Using UPET 0.3.1 with PET-OMat-S, we computed the elastic constant C11, lattice parameter a and elastic constant C44 of 12 crystals of space group P3m1 that contain carbon. The table gives the values.

```
crystal     C11 (GPa)  a (Å)  C44 (GPa)
Si3Ge5Pb3C       86.2   4.08      26.33
Si6Ge7Sn2C      107.2   3.95      25.72
VTlSnC           47.5   3.54       4.02
ZrGeSnC         120.9   3.46      26.38
TiGe3C4         327.7   3.28      66.38
Zr2NbCN2        421.3   3.25     164.72
Hf2NbCN2        435.0   3.22     173.60
HfNb2CN2        438.5   3.19     171.82
HfTaVC3         501.9   3.15     205.71
Ti2NbCN2        461.5   3.07     164.80
HfWCN           579.0   2.99     150.28
NbMoCN          473.0   2.95     189.72
```

On the whole, the lattice parameter a tended to be smaller where the elastic constant C11 was higher. Comparing Si3Ge5Pb3C with VTlSnC gave an exception. Si3Ge5Pb3C had a higher elastic constant C11, 86.2 GPa against 47.5 GPa, and still a lattice parameter a that was larger, 4.08 Å against 3.54 Å. The elastic constant C11 ranged from 47.5 GPa for VTlSnC to 579.0 GPa for HfWCN.